**Maximum gap near the Fermi level and maximum atomic spin moment of point defects in crystals that contain germanium**

Calculations with PBE+D3(BJ), performed in CP2K, provide the maximum gap near the Fermi level and maximum atomic spin moment of the 10 point defects in crystals that contain germanium gathered in the following table. The structures used here had previously been relaxed with PBE.

```
crystal     crystal structure                                             defect  max. gap near the Fermi level (eV)  max. spin moment of an atom (μB)
La3CuGeSe7               P6_3  Ge-on-Se antisite (site 1 of 3), cell of 24 atoms                                0.30                             1.265
GeS2                        –                Ge vacancy, sheet, cell of 35 atoms                                0.62                             0.628
GeSnO4                   Cmmm                   F interstitial, cell of 25 atoms                                0.90                             0.758
In2Ge2O7                 C2/m                         Pb-doped, cell of 33 atoms                                1.15                             0.293
GeO2                 P4_2/mnm                   F interstitial, cell of 25 atoms                                1.16                             0.695
Si5GeN8                    Pm          N vacancy (site 1 of 8), cell of 27 atoms                                1.32                             0.535
KAgGeF6                 F-43m                         Sb-doped, cell of 36 atoms                                1.55                             0.423
GeC                  wurtzite                   H interstitial, cell of 49 atoms                                1.59                             0.511
ZnGeO3                    R-3                                             25% Ga                                1.96                             0.146
Si2GeN4                    Pm                   N interstitial, cell of 29 atoms                                2.28                             0.453
```

In terms of maximum atomic spin moment, the table spans from ZnGeO3 with 25% Ga, at 0.146 μB, up to the Ge-on-Se antisite in La3CuGeSe7, at 1.265 μB. Crystals with a larger maximum gap near the Fermi level tend to have a smaller maximum atomic spin moment. An example of an exception is provided by the H interstitial in GeC and Pb-doped In2Ge2O7. The maximum gap near the Fermi level is larger for the H interstitial in GeC (1.59 eV) than for Pb-doped In2Ge2O7 (1.15 eV), but the maximum atomic spin moment is larger for the H interstitial in GeC, at 0.511 μB against 0.293 μB.